**Table of band gaps for crystals of space group P4/mmm that contain bismuth**

The table below covers 6 crystals of space group P4/mmm that contain bismuth. Its columns give the band gaps. None of these values was measured. They come from LDA (VWN) calculations in FLEUR. The structures used here come from an earlier relaxation with r2SCAN. The mean atomic mass is listed for comparison. It is worked out from the formula alone.

| crystal | mean atomic mass (u) | band gap (eV) |
|---|---|---|
| Li6BiSb | 46.55 | 0.43 |
| LaSc2BiO6 | 53.38 | 1.83 |
| NaHf2BiO6 | 68.49 | 1.93 |
| NaBiS2 | 74.02 | 0.00 |
| InAu2Bi3 | 189.28 | 0.00 |
| InTl2Bi3 | 191.75 | 0.00 |

The mean atomic mass and the band gap mostly move in opposite directions here. Where the mean atomic mass is higher, the band gap is usually smaller. The tendency does not always hold. For NaHf2BiO6 the mean atomic mass is 68.49 u, for Li6BiSb it is 46.55 u. The band gap of NaHf2BiO6 is 1.93 eV, which is larger than the 0.43 eV of Li6BiSb.